## Comparison of crystals of three elements by density and mean nearest-neighbour distance

Runs with mBEEF in VASP give the density and mean nearest-neighbour distance of 11 crystals of three elements shown below.

| crystal | structure | density (g/cm³) | mean nearest-neighbour distance (Å) |
|---|---|---|---|
| In2Au2Sn | P-3m1 | 10.575 | 2.799 |
| Al10WMo | P312 | 5.080 | 2.728 |
| Sn4Se5S3 | Cm | 5.099 | 2.637 |
| ZrRhAs | half-Heusler | 8.127 | 2.614 |
| Al4Ni3Rh | P4/mmm | 6.693 | 2.478 |
| W6P5N | P-62m | 13.055 | 2.359 |
| W3PN2 | P-62c | 14.640 | 2.241 |
| TaCrN | P4/nmm | 12.631 | 2.100 |
| CaTiO3 | I4/mcm | 3.988 | 2.050 |
| LiTaO3 | R3c | 7.500 | 1.916 |
| ZnGeO3 | R3c | 6.451 | 1.889 |

No clear trend links mean nearest-neighbour distance to density in this table. The mean nearest-neighbour distance is largest for In2Au2Sn, at 2.799 Å, and smallest for ZnGeO3, at 1.889 Å.